# Densities of states near the Fermi level, computed for crystals that contain niobium

We calculated densities of states near the Fermi level for 13 crystals that contain niobium with PBE, using Elk, and put the results in the table below. For the structures, we started from ones relaxed with LDA. The mean atomic mass is fixed by the formula alone and isn't an output of the calculations.

| crystal | DOS within 0.2 eV of the Fermi level (states/eV per atom) | mean atomic mass (u) |
|---|---|---|
| TaNbN2 (P-6m2) | 0.08 | 75 |
| NbN (NiAs type) | 0.30 | 53 |
| TaNbC (P2/m) | 0.31 | 95 |
| NbSi2 (I4/mmm) | 0.31 | 50 |
| TiTa2NbC4 (Cmmm) | 0.32 | 69 |
| NbVC (P2/m) | 0.41 | 52 |
| Nb2CN (R-3m) | 0.44 | 53 |
| NbMo7 (C2/m) | 0.57 | 96 |
| Nb2WMo (P2/m) | 0.58 | 116 |
| NbMo (Cmmm) | 0.59 | 94 |
| NbCrC (P2/m) | 0.64 | 52 |
| ZrNbC (P2/m) | 0.64 | 65 |
| NbN (zinc blende) | 0.67 | 53 |

Sorting by mean atomic mass doesn't put density of states near the Fermi level in any recognisable order here.